We calculated the distance to the site's neighbours, gap between filled and empty levels and change in volume per atom for 9 sulfur-doped crystals that contain oxygen with PBEsol in VASP, and the results are listed below.

<table>
<tr><th>crystal</th><th>crystal structure</th><th>defect</th><th>mean distance to neighbours (Å)</th><th>gap between filled and empty levels (eV)</th><th>change in volume (%)</th></tr>
<tr><td>BaWO4</td><td>I4_1/a</td><td>S-doped, cell of 24 atoms</td><td>2.1884</td><td>3.322</td><td>4.3</td></tr>
<tr><td>Li3NbO4</td><td>I-43m</td><td>S-doped, cell of 32 atoms</td><td>2.3906</td><td>3.102</td><td>5.6</td></tr>
<tr><td>Na3ClO</td><td>Pm-3m</td><td>S-doped, cell of 40 atoms</td><td>3.0699</td><td>0.000</td><td>-0.2</td></tr>
<tr><td>MgGeO3</td><td>R-3</td><td>S-doped, cell of 40 atoms</td><td>2.2572</td><td>2.987</td><td>3.7</td></tr>
<tr><td>GaAgO2</td><td>R-3m</td><td>S-doped, cell of 28 atoms</td><td>2.2749</td><td>0.683</td><td>4.1</td></tr>
<tr><td>CaH12I2O6</td><td>P321</td><td>S-doped, cell of 42 atoms</td><td>2.3467</td><td>0.452</td><td>-4.3</td></tr>
<tr><td>AlInO3</td><td>R32</td><td>S-doped, cell of 40 atoms</td><td>2.2786</td><td>1.976</td><td>3.4</td></tr>
<tr><td>Zn2CdO3</td><td>P6_3mc</td><td>S-doped, cell of 36 atoms</td><td>2.2770</td><td>0.063</td><td>2.8</td></tr>
<tr><td>Na5H7Se4O18</td><td>P-1</td><td>S-doped, cell of 34 atoms</td><td>1.3672</td><td>2.543</td><td>5.7</td></tr>
</table>

There is a tendency here: a larger change in volume per atom usually goes along with a larger gap between filled and empty levels. S-doped Na5H7Se4O18 and S-doped BaWO4 go against this. With 5.7 %, S-doped Na5H7Se4O18 has the larger change in volume per atom (for S-doped BaWO4 it is 4.3 %), but the gap between filled and empty levels of S-doped Na5H7Se4O18, 2.543 eV, is smaller than that of S-doped BaWO4, 3.322 eV.